**Lattice parameter a and shear modulus: results for crystals with the half-Heusler structure that contain arsenic**

This table covers 8 crystals with the half-Heusler structure that contain arsenic. Listed are lattice parameter a and shear modulus, calculated at the PET-OMAD-S level with UPET.

```
crystal,a (Å),shear modulus (GPa)
MgNiAs,5.728,43.1
ZrCoAs,5.781,79.9
LiZnAs,5.879,41.5
LiMgAs,6.152,33.9
LiCdAs,6.235,28.0
YPtAs,6.342,36.9
CaAuAs,6.484,15.8
NaSrAs,7.147,16.1
```

Lattice parameter a generally runs against shear modulus: crystals whose shear modulus is higher mostly have a smaller lattice parameter a. The tendency does not hold for ZrCoAs and MgNiAs. With shear modulus values of 79.9 GPa and 43.1 GPa, the lattice parameter a of ZrCoAs is larger: 5.781 Å against 5.728 Å. At the top of the shear modulus range is ZrCoAs with 79.9 GPa. At the bottom is CaAuAs with 15.8 GPa.